We start from 8 point defects in crystals that contain molybdenum. For each of them the table gives the defect formation energy, outward shift of the neighbours and maximum gap near the Fermi level, calculated at the rev-vdW-DF2 level with VASP.

```
crystal    crystal structure                                             defect  defect formation energy (eV)  mean outward shift of neighbours (Å)  max. gap near the Fermi level (eV)
Mo2TeSe2S               P3m1  Mo-on-Se antisite (site 1 of 2), cell of 24 atoms                           4.6                                 -0.13                                 0.3
WMoSe4                 P-6m2  W-on-Se antisite (next to 3 Mo), cell of 24 atoms                           5.7                                 -0.12                                 0.7
MoTeSe                P6_3mc                Mo-on-Te antisite, cell of 24 atoms                           4.2                                 -0.11                                 0.3
W3MoSe8                 Pmm2         Se vacancy (site 3 of 4), cell of 23 atoms                           3.1                                 -0.08                                 0.6
Mo2Te3Se               P-3m1  Se-on-Te antisite (site 1 of 3), cell of 36 atoms                          -0.6                                 -0.06                                 0.3
WMoTeSe3                P3m1  Se-on-Te antisite (next to 3 W), cell of 36 atoms                          -0.9                                 -0.05                                 0.5
WMo3SeS7                  Cm   Se-on-S antisite (site 7 of 7), cell of 24 atoms                           0.6                                  0.02                                 0.8
WMoTe2Se2               P3m1  Te-on-Se antisite (next to 3 W), cell of 24 atoms                           0.7                                  0.05                                 0.7
```

Crystals with a larger outward shift of the neighbours mostly have a lower defect formation energy, although this is a tendency rather than a strict rule. The Te-on-Se antisite in WMoTe2Se2 and the Se-on-Te antisite in Mo2Te3Se go against this. The outward shift of the neighbours is larger for the Te-on-Se antisite in WMoTe2Se2 (0.05 Å) than for the Se-on-Te antisite in Mo2Te3Se (-0.06 Å), whereas the defect formation energy of the Te-on-Se antisite in WMoTe2Se2, 0.7 eV, is higher than that of the Se-on-Te antisite in Mo2Te3Se, -0.6 eV. The 5 crystals that contain tungsten have a mean outward shift of the neighbours of -0.04 Å, the others one of -0.10 Å. The outward shift of the neighbours is largest for the Te-on-Se antisite in WMoTe2Se2, at 0.05 Å, and smallest for the Mo-on-Se antisite in Mo2TeSe2S, at -0.13 Å.

The defects are neutral, and their energies are for atoms exchanged with the pure elements.